The table below lists the defect formation energy, maximum shift of a host atom and outward shift of the neighbours of 10 point defects in crystals that contain oxygen. All values were calculated with PBE in the unnamed plane-wave code.

| crystal | crystal structure | defect | defect formation energy (eV) | max. shift of a host atom (Å) | mean outward shift of neighbours (Å) |
|---|---|---|---|---|---|
| Si3SnO8 | Immm | Si vacancy (4-fold site), cell of 35 atoms | 12.0 | 0.18 | 0.16 |
| Y2O3 | C2/m | O vacancy (site 3 of 5), cell of 29 atoms | 6.3 | 0.08 | 0.06 |
| Ba2SrTi3O9 | Pmm2 | O vacancy (site 1 of 6), cell of 29 atoms | 5.4 | 0.24 | 0.11 |
| MgZn4O5 | R3m | O vacancy (site 2 of 5), cell of 29 atoms | 5.2 | 0.28 | -0.06 |
| ZnCdO2 | Cm | Zn vacancy, +3% biaxial strain in the (10-10) plane, cell of 35 atoms | 5.1 | 0.49 | 0.45 |
| ScGaO3 | Cm | Ga-on-Sc antisite (6-fold site), cell of 30 atoms | 4.4 | 0.10 | -0.08 |
| Ba2TiPbO6 | P4mm | Pb-on-Ba antisite, cell of 40 atoms | 4.0 | 0.12 | 0.02 |
| Rb2SnO2 | P2_12_12_1 | O vacancy (4-fold site), cell of 39 atoms | 3.8 | 0.26 | -0.16 |
| IrWO4 | I4_1md | Ir-on-W antisite, cell of 24 atoms | 2.6 | 0.09 | 0.05 |
| InCu7O4 | C2/m | O vacancy (3-fold site), cell of 23 atoms | 2.3 | 0.55 | -0.25 |

Of the crystals in the table, the Si vacancy in Si3SnO8 had the highest defect formation energy, at 12.0 eV, and the O vacancy in InCu7O4 the lowest, at 2.3 eV. On the whole, the defect formation energy increased with the outward shift of the neighbours, so that crystals with a larger outward shift of the neighbours mostly had a higher defect formation energy. A comparison of the Zn vacancy in ZnCdO2 and the O vacancy in Y2O3 gave a contrary result: the Zn vacancy in ZnCdO2 had a larger outward shift of the neighbours (0.45 Å, against 0.06 Å for the O vacancy in Y2O3), but its defect formation energy was lower (5.1 eV, against 6.3 eV). Defect energies were computed for the neutral state, taking the pure elements as the reference for atoms added or removed.